Densities of states near the Fermi level of crystals that contain barium

For this exercise we computed the densities of states near the Fermi level of 12 crystals that contain barium with r2SCAN, using GPAW, and collected the results in the following table. All calculations start from structures that were relaxed with PBE in a previous step. The mean atomic mass in the table is not a result of the calculations, since it follows directly from the chemical formula.

```
crystal,structure,DOS within 0.2 eV of the Fermi level (states/eV per atom),mean atomic mass (u)
BaCu2As2,I4/mmm,0.44,82.85
BaAl4,I4/mmm,0.24,49.05
BaPd2AsP,P4mm,0.26,91.21
Cs2BaHfS4,P-3m1,0.68,88.73
BaMoO3,cubic perovskite,0.40,56.26
BaPd2As2,I4/mmm,0.44,100.00
BaMo2As2,I4/mmm,0.54,95.81
BaNi2P2,I4/mmm,0.69,63.33
BaLuAl4Ge4,P2/m,0.21,71.07
Cs2BaZrS4,P-3m1,0.80,77.83
BaGe,Cmcm,0.27,104.98
BaRu2As2,I4/mmm,0.35,97.86
```

The mean atomic mass and the density of states near the Fermi level do not appear to be related in any clear way for these crystals. As for the density of states near the Fermi level, the two ends of the range are marked by Cs2BaZrS4 with 0.80 states/eV per atom and by BaLuAl4Ge4 with 0.21 states/eV per atom.